# Computed band gaps of crystals that contain zirconium

We calculated the band gaps of 9 crystals that contain zirconium with HSE06, using the unnamed code, and the results are collected in the table. For the structures themselves we relied on a previous relaxation with PBE. Unlike the other columns, the mean atomic mass needs no calculation beyond the chemical formula.

```
crystal,band gap (eV),mean atomic mass (u)
ZrNbCrN3 (I4mm),0.00,46
ZrSnPb2O6 (Pmm2),3.42,72
Zr2HfSiO8 (Amm2),5.12,43
BaZrAg2Te4 (Cmm2),1.93,119
Rb2ZrCl6 (Fm-3m),4.96,53
ZrSnPb2O6 (P4/mmm),3.52,72
Zr2HfTiSe8 (P-4m2),0.91,87
ZrO2 (Pca2_1),5.46,41
ZrTi3CrN5 (I4mm),0.00,36
```

If we separate out the 4 crystals that contain oxygen, their mean band gap is 4.38 eV, against 1.56 eV for the rest. We see no systematic link between the mean atomic mass and the band gap among these crystals.